## Notes on longitudinal speed of sound, transverse speed of sound, bulk modulus and density of crystals that contain tellurium

This table holds the longitudinal speed of sound, transverse speed of sound, bulk modulus and density of 15 crystals that contain tellurium, calculated with PET-OMAD-S+D3(BJ) in UPET 0.3.1.

| crystal | longitudinal speed of sound (km/s) | transverse speed of sound (km/s) | bulk modulus (GPa) | density (g/cm³) |
|---|---|---|---|---|
| Zn5TeSeS3 (Imm2) | 4.728 | 2.438 | 72.56 | 5.0 |
| Zn3Te2S (P3m1) | 4.126 | 2.150 | 60.22 | 5.5 |
| Zn3Te2Se (P3m1) | 3.950 | 2.061 | 58.08 | 5.8 |
| Zn4Te3Se (Pmm2) | 3.909 | 2.035 | 57.29 | 5.9 |
| In4GeP2Te (I-42m) | 3.940 | 2.012 | 54.80 | 5.4 |
| Mg6TeSe3S2 (P3m1) | 4.570 | 1.982 | 49.56 | 3.2 |
| SbAsTe2Se (P2_1/m) | 3.453 | 1.796 | 51.67 | 6.8 |
| Mg5Te2Se2S (Imm2) | 4.163 | 1.782 | 45.62 | 3.5 |
| Mg3TeSe2 (P6_3mc) | 4.074 | 1.780 | 44.84 | 3.6 |
| ZnCdTe2 (P3m1) | 3.473 | 1.721 | 48.78 | 6.0 |
| MgZn3Cd4Te8 (I-4m2) | 3.445 | 1.677 | 46.74 | 5.8 |
| ZnCd2Te3 (Imm2) | 3.390 | 1.642 | 47.72 | 6.0 |
| Mg4Te3Se (Pmm2) | 3.727 | 1.628 | 39.79 | 3.8 |
| Cd3TeSeS (Pmm2) | 3.572 | 1.563 | 54.37 | 5.7 |
| Cd3Te2S (P3m1) | 3.436 | 1.559 | 49.71 | 5.8 |

SbAsTe2Se has the highest density in the table, 6.8 g/cm³, and Mg6TeSe3S2 has the lowest density, 3.2 g/cm³. On the whole, the density is lower where the longitudinal speed of sound is higher. Zn3Te2S and Mg4Te3Se go against this. Zn3Te2S has the higher longitudinal speed of sound of the two, 4.126 km/s compared with 3.727 km/s, but its density, 5.5 g/cm³, is higher than the 3.8 g/cm³ of Mg4Te3Se. Mean density: 4.0 g/cm³ for the 5 crystals that contain magnesium, 5.8 g/cm³ for the others. The longitudinal speed of sound is almost equal for Zn3Te2S and Mg3TeSe2, 4.126 km/s against 4.074 km/s, yet the density differs clearly, 5.5 g/cm³ against 3.6 g/cm³.